### Films that contain indium: band gap, electron affinity and ionisation energy

To get a feel for how such data can be read, we start from a table of 12 films that contain indium. Their band gap, electron affinity and ionisation energy were calculated with rev-vdW-DF2 in CP2K 2026.2. It is important to know that the atomic positions and cell shapes came from an earlier relaxation with PBEsol.

| crystal | crystal structure | film | band gap (eV) | electron affinity (eV) | ionisation energy (eV) |
|---|---|---|---|---|---|
| Ba3In2O6(101) | I4/mmm | 8.2 Å | 1.1 | 3.6 | 4.7 |
| Sc2InN3(10-10) | P-3m1 | 5.6 Å | 0.4 | 3.8 | 4.1 |
| In5As4P(100) | I-4 | 19.1 Å | 0.6 | 4.0 | 4.5 |
| TaInSe2S2(001) | P2_1/c | 12.7 Å | 0.3 | 5.7 | 5.9 |
| InAlN2(110) | I-42d | 5.0 Å | 0.7 | 4.5 | 5.2 |
| GaInO3(001) | C2/m | 5.9 Å | 0.8 | 6.1 | 6.9 |
| Al3InSb3As(11-20) | R3m | 4.3 Å | 0.9 | 3.5 | 4.4 |
| GaInS2(100) | Pmn2_1 | 3.8 Å | 1.2 | 4.4 | 5.6 |
| Sc3In2N5(100) | C2/m | 14.0 Å | 0.2 | 3.9 | 4.1 |
| Sc4InN5(001) | I4/m | 6.8 Å | 1.2 | 3.0 | 4.2 |
| In2O3(110) | C2/m | 9.5 Å | 0.9 | 5.4 | 6.3 |
| AlGaIn3P5(010) | Imm2 | 8.1 Å | 1.2 | 4.3 | 5.5 |

As a rule of thumb for this table, a larger electron affinity mostly comes with a higher ionisation energy, even if not every pair of crystals follows it. An exception can be found in Sc3In2N5(100) and Al3InSb3As(11-20). With 3.9 eV, Sc3In2N5(100) has a larger electron affinity than Al3InSb3As(11-20) with 3.5 eV, yet its ionisation energy (4.1 eV) is lower than the ionisation energy of Al3InSb3As(11-20) (4.4 eV).

If we sort the table by electron affinity, GaInO3(001) comes out on top with 6.1 eV, and Sc4InN5(001) sits at the bottom with 3.0 eV. The mean electron affinity is 3.6 eV for the 3 crystals that contain scandium and 4.6 eV for the crystals that remain.